This table holds calculated volume per atom, band gap and density for 11 crystals of space group I-4m2 that contain selenium. The method was PBE, and the program was VASP 6.6.1.

```
crystal     volume per atom (Å³)  band gap (eV)  density (g/cm³)
GaBiTe2Se                   41.0           0.00             4.97
CdHg2Se3                    30.5           0.00             6.82
Cd3Se2S                     28.6           0.63             5.10
Cd3SeS2                     27.4           0.80             4.84
MgZn2TeSe2                  26.6           1.19             4.58
Zn2CdSe3                    25.5           0.83             5.21
Be3Te2Se                    20.9           2.03             4.78
Zn2Be3Se5                   19.8           2.36             4.64
ZnBe2Se3                    19.4           2.64             4.58
Be3TeSe2                    19.1           2.16             4.52
Be3Se2S                     16.4           2.72             3.67
```

Of all entries, GaBiTe2Se shows the largest volume per atom, 41.0 Å³. At the other end is Be3Se2S, with 16.4 Å³. In most cases, where the volume per atom is larger, the band gap is smaller. The trend fails for MgZn2TeSe2 against Zn2CdSe3. Volume per atom: 26.6 Å³ and 25.5 Å³. Band gap: 1.19 eV and 0.83 eV. The band gap of MgZn2TeSe2 is larger despite the larger volume per atom. Among the 5 crystals that contain beryllium, the mean volume per atom is 19.1 Å³. Among the others it is 29.9 Å³.

PBE tends to overestimate volumes slightly. As a result, densities are slightly underestimated.